For 6 crystals of space group Cmcm that contain molybdenum, the mean nearest-neighbour distance and lattice parameter c below were calculated with r2SCAN using VASP 6.6.1. The mean atomic mass is not calculated but follows from the formula.

| crystal | mean nearest-neighbour distance (Å) | c (Å) | mean atomic mass (u) |
|---|---|---|---|
| Pd3Mo2 | 2.733 | 4.439 | 102 |
| GaMo | 2.587 | 4.377 | 83 |
| MoSi2 | 2.580 | 4.101 | 51 |
| MoP | 2.394 | 4.201 | 63 |
| AlMoB | 2.156 | 3.099 | 45 |
| MoB | 2.083 | 3.085 | 53 |

The largest lattice parameter c belongs to Pd3Mo2 (4.439 Å), the smallest lattice parameter c to MoB (3.085 Å). A larger lattice parameter c tends to go with a larger mean nearest-neighbour distance. MoP is an exception: its lattice parameter c is larger than that of MoSi2 (4.201 Å against 4.101 Å), yet its mean nearest-neighbour distance is smaller (2.394 Å against 2.580 Å).